**Minimum direct gap, electron affinity and ionisation energy of films with (010) faces**

Below are 10 films with (010) faces. The columns give their minimum direct gap, electron affinity and ionisation energy. These values come from LDA calculations in VASP. The geometry of each crystal was first relaxed with r2SCAN.

```
crystal        crystal structure    film  minimum direct gap (eV)  electron affinity (eV)  ionisation energy (eV)
Y2Si2O7(010)              P2_1/c  10.8 Å                      4.0                     2.7                    6.71
V2O5(010)                   Pmmn  11.7 Å                      1.5                     5.9                    6.91
Ag2S3(010)                  Fdd2  12.3 Å                      1.4                     4.3                    5.53
KCSN(010)                   Pbcm   6.6 Å                      4.2                     2.1                    6.35
CaH2(010)                   Pnma   8.8 Å                      3.1                     1.7                    4.65
HgP4(010)                 P2_1/c  15.6 Å                      0.5                     4.7                    5.14
Na5LiC6(010)                Imm2  18.2 Å                      3.2                     1.8                    4.94
YScInN3(010)                Imm2   9.4 Å                      1.3                     3.0                    4.20
Al4GaSb5(010)               Imm2  10.9 Å                      1.1                     4.4                    4.96
PbF2(010)                   Pnma   3.9 Å                      4.6                     2.5                    7.12
```

The largest minimum direct gap belongs to PbF2(010), with 4.6 eV. The smallest belongs to HgP4(010), with 0.5 eV. Crystals with a larger minimum direct gap mostly have a smaller electron affinity. This is a tendency, not a strict rule. An exception: PbF2(010) has a minimum direct gap of 4.6 eV, above the 3.1 eV of CaH2(010). Its electron affinity, 2.5 eV, is larger than the 1.7 eV of CaH2(010). Another exception follows from V2O5(010) and YScInN3(010). For V2O5(010), the minimum direct gap is 1.5 eV. For YScInN3(010), it is 1.3 eV. So V2O5(010) has the larger minimum direct gap. The electron affinity of V2O5(010), however, is larger: 5.9 eV against 3.0 eV.